Computed change in volume per atom and distance to the site's neighbours for a set of point defects in crystals that contain carbon

This table summarises the change in volume per atom and distance to the site's neighbours of 17 point defects in crystals that contain carbon. Each value comes from a PBE calculation run in VASP 6.6.1.

<table>
<tr><th>crystal</th><th>crystal structure</th><th>defect</th><th>change in volume (%)</th><th>mean distance to neighbours (Å)</th></tr>
<tr><td>Fe8CN</td><td>Fm-3m</td><td>6.25% Ni</td><td>-0.77</td><td>1.87</td></tr>
<tr><td>Si4GeC3</td><td>P-43m</td><td>12.5% Al</td><td>1.14</td><td>2.13</td></tr>
<tr><td>Zr3CN2</td><td>P-3m1</td><td>16.7% Ta</td><td>-2.13</td><td>2.22</td></tr>
<tr><td>TaC</td><td>WC type</td><td>O-doped, cell of 36 atoms</td><td>-0.17</td><td>2.33</td></tr>
<tr><td>SiPbC2</td><td>P3m1</td><td>6.25% N</td><td>0.02</td><td>1.75</td></tr>
<tr><td>HfNb3C4</td><td>R-3m</td><td>Y-doped, cell of 32 atoms</td><td>1.32</td><td>2.38</td></tr>
<tr><td>LaC2</td><td>I4/mmm</td><td>Ce-doped, cell of 24 atoms</td><td>-1.41</td><td>2.77</td></tr>
<tr><td>Ti2Mo2SiC3</td><td>P6_3/mmc</td><td>8.33% Hf</td><td>0.73</td><td>2.25</td></tr>
<tr><td>Ta3CN2</td><td>Amm2</td><td>8.33% Bi</td><td>2.59</td><td>2.40</td></tr>
<tr><td>WC</td><td>WC type</td><td>5.56% Mo</td><td>-0.06</td><td>2.21</td></tr>
<tr><td>Ta2VC3</td><td>I4/mmm</td><td>25% Nb</td><td>-0.03</td><td>2.21</td></tr>
<tr><td>Ge5C3</td><td>Pmm2</td><td>16.7% P</td><td>8.50</td><td>2.34</td></tr>
<tr><td>SiC</td><td>R3m</td><td>12.5% In</td><td>6.16</td><td>2.19</td></tr>
<tr><td>MgCO3</td><td>R-3c</td><td>12.5% B</td><td>0.63</td><td>1.37</td></tr>
<tr><td>Ti3Al2W3C4</td><td>P-3m1</td><td>16.7% Hf</td><td>1.51</td><td>2.22</td></tr>
<tr><td>NbC</td><td>zinc blende</td><td>Al-doped, cell of 32 atoms</td><td>-0.70</td><td>2.05</td></tr>
<tr><td>TaNbC2</td><td>P-6m2</td><td>12.5% O</td><td>-0.13</td><td>2.22</td></tr>
</table>

The largest change in volume per atom in the table belongs to Ge5C3 with 16.7% P, at 8.50 %, and the smallest to Zr3CN2 with 16.7% Ta, at -2.13 %. In this table, the distance to the site's neighbours and the change in volume per atom show no clear relationship. Although the distance to the site's neighbours of Zr3CN2 with 16.7% Ta (2.22 Å) is close to that of SiC with 12.5% In (2.19 Å), their change in volume per atom differs markedly: -2.13 % against 6.16 %.